## Maximum shift of a host atom and density of states near the Fermi level in copper vacancies

This table covers 16 copper vacancies. Its columns hold the maximum shift of a host atom and density of states near the Fermi level, which we obtain from PBE calculations in VASP 6.6.1.

```
crystal,crystal structure,defect,max. shift of a host atom (Å),DOS within 0.4 eV of the Fermi level (states/eV per atom)
CuSnPF,P4/mmm,"Cu vacancy, cell of 31 atoms",0.188,0.2
Cu,fcc,"Cu vacancy, cell of 26 atoms",0.024,0.3
Al3Cu2,P-3m1,"Cu vacancy, cell of 29 atoms",0.157,0.3
Al2CuAg2,Immm,"Cu vacancy, cell of 34 atoms",0.080,0.3
Al3CuAg2,P3m1,"Cu vacancy, cell of 23 atoms",0.072,0.3
Cu2Sb,P4/nmm,"Cu vacancy (9-fold site), cell of 23 atoms",0.079,0.3
CuSi2P3,P3m1,"Cu vacancy, cell of 23 atoms",0.274,0.4
CuAuSn2,R3,"Cu vacancy (site 2 of 3), cell of 23 atoms",0.096,0.4
Cu2MoSnS6,R3,"Cu vacancy (3-fold site), cell of 29 atoms",0.201,0.4
Cu4O3,I4_1/amd,"Cu vacancy (2-fold site), cell of 27 atoms",0.150,0.5
TiCu4As2P2,P4/mmm,"Cu vacancy, cell of 35 atoms",0.537,0.5
CuS2,Pa-3,"Cu vacancy, cell of 23 atoms",0.108,0.5
Li2CuS2,P-4m2,"Cu vacancy, cell of 29 atoms",0.387,0.6
CuPt,R-3m,"Cu vacancy, cell of 31 atoms",0.022,0.6
Co2CuS4,spinel,"Cu vacancy, cell of 27 atoms",0.025,0.6
CuPt3,Cu3Au type,"Cu vacancy, cell of 31 atoms",0.031,0.9
```

Of all entries, the Cu vacancy in TiCu4As2P2 shows the largest maximum shift of a host atom (0.537 Å), while the Cu vacancy in CuPt shows the smallest maximum shift of a host atom (0.022 Å). Across the table, the density of states near the Fermi level and the maximum shift of a host atom vary without a clear pattern between them. The 3 crystals that contain phosphorus have a mean maximum shift of a host atom of 0.333 Å, while the others average 0.110 Å.